**Surface energy, work function and mean nearest-neighbour distance of films with (111) faces**

The surface energy, work function and mean nearest-neighbour distance given below for 12 films with (111) faces were obtained from r2SCAN calculations performed with VASP.

```
crystal,crystal structure,film,surface energy (J/m²),work function (eV),mean nearest-neighbour distance (Å)
Cr(111),bcc,8.9 Å,3.711,4.2,2.2901
Ru(111),fcc,8.7 Å,2.589,4.9,2.5842
Rh(111),fcc,8.8 Å,2.293,5.2,2.6606
Ru2P(111),antifluorite,15.8 Å,1.882,4.7,2.3748
CoSi2(111),fluorite,15.3 Å,1.669,5.2,2.2881
Ni3Sn(111),Cu3Au type,4.2 Å,1.493,4.7,2.4701
Pd3Sn(111),Cu3Au type,11.5 Å,1.271,4.7,2.8037
HgPt3(111),Cu3Au type,4.6 Å,1.214,5.2,2.7475
YGa3(111),Cu3Au type,12.2 Å,0.925,3.9,2.8930
InAg3(111),Cu3Au type,4.8 Å,0.654,4.3,2.9585
SrCa3(111),Cu3Au type,9.7 Å,0.463,2.9,3.9641
Rb2SbCl6(111),Fm-3m,11.7 Å,0.082,5.3,2.7353
```

The values of surface energy span the interval between 0.082 J/m², for Rb2SbCl6(111), and 3.711 J/m², for Cr(111). In most cases, a crystal whose mean nearest-neighbour distance is larger has a surface energy that is lower. The trend does not hold for Ru(111) and CoSi2(111). The mean nearest-neighbour distance is larger for Ru(111) (2.5842 Å) than for CoSi2(111) (2.2881 Å), but the surface energy of Ru(111), 2.589 J/m², is higher than the 1.669 J/m² of CoSi2(111). Cr(111) and CoSi2(111) have almost the same mean nearest-neighbour distance (2.2901 Å and 2.2881 Å) but clearly different values of surface energy (3.711 J/m² and 1.669 J/m²).